## Status of the distance to the site's neighbours and density of states near the Fermi level calculations for tungsten-doped crystals

I have now computed distance to the site's neighbours and density of states near the Fermi level for 10 tungsten-doped crystals with PBEsol, running the unnamed code, and the results are collected in the following table.

```json
[
  {"crystal": "TaN", "crystal structure": "WC type", "defect": "W-doped, −2.4% biaxial strain in the (0001) plane, cell of 36 atoms", "mean distance to neighbours (Å)": 2.1750, "DOS within 0.4 eV of the Fermi level (states/eV per atom)": 0.1},
  {"crystal": "NbN", "crystal structure": "WC type", "defect": "W-doped, cell of 36 atoms", "mean distance to neighbours (Å)": 2.1807, "DOS within 0.4 eV of the Fermi level (states/eV per atom)": 0.1},
  {"crystal": "Zr3NbC2N2", "crystal structure": "R-3m", "defect": "W-doped, cell of 32 atoms", "mean distance to neighbours (Å)": 2.2160, "DOS within 0.4 eV of the Fermi level (states/eV per atom)": 0.3},
  {"crystal": "Zr5Al2C3", "crystal structure": "R-3m", "defect": "W-doped, cell of 30 atoms", "mean distance to neighbours (Å)": 2.1282, "DOS within 0.4 eV of the Fermi level (states/eV per atom)": 0.3},
  {"crystal": "GaMo2C", "crystal structure": "P6_3/mmc", "defect": "W-doped, cell of 32 atoms", "mean distance to neighbours (Å)": 2.0938, "DOS within 0.4 eV of the Fermi level (states/eV per atom)": 0.6},
  {"crystal": "TaMo", "crystal structure": "Cmmm", "defect": "W-doped, cell of 32 atoms", "mean distance to neighbours (Å)": 2.7469, "DOS within 0.4 eV of the Fermi level (states/eV per atom)": 0.7},
  {"crystal": "CrIr3", "crystal structure": "Cu3Au type", "defect": "W-doped, cell of 32 atoms", "mean distance to neighbours (Å)": 2.6950, "DOS within 0.4 eV of the Fermi level (states/eV per atom)": 0.7},
  {"crystal": "TaNb2Co3", "crystal structure": "P4/mmm", "defect": "W-doped, cell of 24 atoms", "mean distance to neighbours (Å)": 2.5992, "DOS within 0.4 eV of the Fermi level (states/eV per atom)": 1.2},
  {"crystal": "Co", "crystal structure": "fcc", "defect": "W-doped, cell of 27 atoms", "mean distance to neighbours (Å)": 2.4949, "DOS within 0.4 eV of the Fermi level (states/eV per atom)": 1.2},
  {"crystal": "TaV2", "crystal structure": "cubic Laves", "defect": "W-doped, cell of 24 atoms", "mean distance to neighbours (Å)": 2.9359, "DOS within 0.4 eV of the Fermi level (states/eV per atom)": 1.3}
]
```

For the 3 entries that contain nitrogen, I get a mean density of states near the Fermi level of 0.2 states/eV per atom. The other crystals give a mean of 0.9 states/eV per atom. Broadly, a crystal with a higher density of states near the Fermi level also has a larger distance to the site's neighbours in these results. The trend does not hold for W-doped GaMo2C and W-doped NbN. Although the density of states near the Fermi level of W-doped GaMo2C is higher (0.6 states/eV per atom compared with 0.1 states/eV per atom), its distance to the site's neighbours of 2.0938 Å is smaller than the 2.1807 Å of W-doped NbN.